For 12 crystals of space group P-43m that contain phosphorus, lattice parameter a and longitudinal speed of sound were calculated with GFN1-xTB using tblite. The results are given below.

| crystal | a (Å) | longitudinal speed of sound (km/s) |
|---|---|---|
| In4AsP3 | 5.9938 | 4.385 |
| In4P3N | 5.7875 | 4.548 |
| In3BP4 | 5.6350 | 5.112 |
| Ga4AsP3 | 5.6731 | 5.306 |
| Ga3InP4 | 5.6978 | 5.447 |
| Al4AsP3 | 5.5549 | 6.627 |
| B4As3P | 4.6790 | 8.246 |
| GaB3P4 | 4.8905 | 8.444 |
| B4SbP3 | 4.7103 | 8.578 |
| AlB3P4 | 4.8584 | 9.226 |
| B4AsP3 | 4.6111 | 9.696 |
| B4P3N | 4.3569 | 11.643 |

The largest value of lattice parameter a is found for In4AsP3, the smallest for B4P3N. The two values are 5.9938 Å and 4.3569 Å. Crystals with a larger lattice parameter a mostly have a lower longitudinal speed of sound. Ga3InP4 and In3BP4 deviate from this tendency. Ga3InP4 has the larger lattice parameter a of the two (5.6978 Å against 5.6350 Å), yet its longitudinal speed of sound is higher than that of In3BP4 (5.447 km/s against 5.112 km/s).